15 crystals of space group P4/mbm. Columns: density, bulk modulus and Young's modulus. Values calculated with MACE-MPA-0, run in MACE.

```
crystal    density (g/cm³)  bulk modulus (GPa)  Young's modulus (GPa)
NaSbO3                5.36               137.1                  232.6
SrHfO3                7.47               153.9                  241.7
Cs3CuF5               4.32                20.5                   15.1
Hf2AlNi2             10.31               139.4                  145.2
SrZrO3                5.22               145.1                  217.7
HfPbO3               10.12               165.2                  218.5
MgHfO3                6.73               173.9                  142.3
Sr2TiRuO6             5.62               159.5                  174.6
ScAlO3                4.16               204.3                  296.3
Sr2NbRuO6             5.87               143.0                  149.5
Nb2MnB2               7.67               282.5                  413.4
MnCr2B2               6.79               265.6                  455.6
Sr2TiIrO6             6.82               162.4                  163.7
La2Cu2Ag              7.17                54.2                   50.9
Y3Ag2                 6.04                48.9                   24.6
```

Of all entries, MnCr2B2 has the highest Young's modulus and Cs3CuF5 the lowest (455.6 GPa and 15.1 GPa). Crystals with a higher bulk modulus mostly have a higher Young's modulus as well. Exception: MgHfO3 has the higher bulk modulus (173.9 GPa vs 137.1 GPa for NaSbO3), but its Young's modulus is lower (142.3 GPa vs 232.6 GPa).